For 7 point defects in crystals that contain magnesium, the change in volume per atom, substitution energy and distance to the site's neighbours were calculated with PBEsol using the unnamed plane-wave code. The values are given below.

```
crystal     crystal structure                                                                defect  change in volume (%)  substitution energy (eV)  mean distance to neighbours (Å)
BaMgF4                 Cmc2_1                                            Zn-doped, cell of 24 atoms                  0.53                     3.656                           2.0389
MgCu2O3                  Pmmn                                            As-doped, cell of 48 atoms                  3.23                     5.231                           2.3551
Mg2Zn3S5                  R3m                                            In-doped, cell of 40 atoms                  1.37                     2.914                           2.5741
Li4MgHg2Ge                R3m                                            Ag-doped, cell of 32 atoms                 −0.96                     0.317                           2.7530
Mg4Pd3                    R-3                                            Ag-doped, cell of 28 atoms                  0.97                     0.888                           2.9749
Mg3BiSb                  P3m1  In-doped, −0.8% biaxial strain in the (0001) plane, cell of 30 atoms                  0.65                     0.944                           3.1700
MgTi2O5                  Cmcm                                             S-doped, cell of 48 atoms                  2.32                     4.583                           2.3624
```

Change in volume per atom and substitution energy follow each other loosely: the crystals with a larger change in volume per atom are mostly those with a higher substitution energy. Exceptions exist, such as Ag-doped Mg4Pd3 compared with Zn-doped BaMgF4. The change in volume per atom of Ag-doped Mg4Pd3 (0.97 %) is larger than that of Zn-doped BaMgF4 (0.53 %), but its substitution energy (0.888 eV) is lower than 3.656 eV. In terms of substitution energy, As-doped MgCu2O3 comes out on top with 5.231 eV, and Ag-doped Li4MgHg2Ge at the bottom with 0.317 eV. All defects are taken as neutral, with energies given relative to the pure elements as the source and sink of atoms.